In the following table, 11 crystals of two elements are compared by their shear modulus and linear thermal expansion coefficient at 300 K. These values come from calculations with PBEsol in Quantum ESPRESSO.

| crystal | structure | shear modulus (GPa) | linear thermal expansion at 300 K (×10⁻⁶/K) |
|---|---|---|---|
| VB2 | P6/mmm | 257 | 5.4 |
| PtRu2 | CdI2 type | 173 | 6.9 |
| PdRu | P4/mmm | 128 | 9.9 |
| AlN | R3m | 120 | 3.2 |
| Al2Cu | antifluorite | 60 | 11.5 |
| KW3 | Fm-3m | 58 | 10.4 |
| CaSi2 | R-3m | 48 | 9.1 |
| HfAu2 | I4/mmm | 39 | 9.9 |
| AlCu3 | Fm-3m | 39 | 16.7 |
| SiO2 | P4_32_12 | 39 | 27.8 |
| BaSr | CsCl type | 6 | 22.6 |

Crystals with a higher shear modulus mostly have a smaller linear thermal expansion coefficient at 300 K, although this is a tendency and not a strict rule. Al2Cu and HfAu2 go against this tendency. Al2Cu has the higher shear modulus of the two (60 GPa against 39 GPa), but its linear thermal expansion coefficient at 300 K (11.5 ×10⁻⁶/K) is larger than that of HfAu2 (9.9 ×10⁻⁶/K). The largest linear thermal expansion coefficient at 300 K is found for SiO2 and the smallest for AlN, with values of 27.8 ×10⁻⁶/K and 3.2 ×10⁻⁶/K.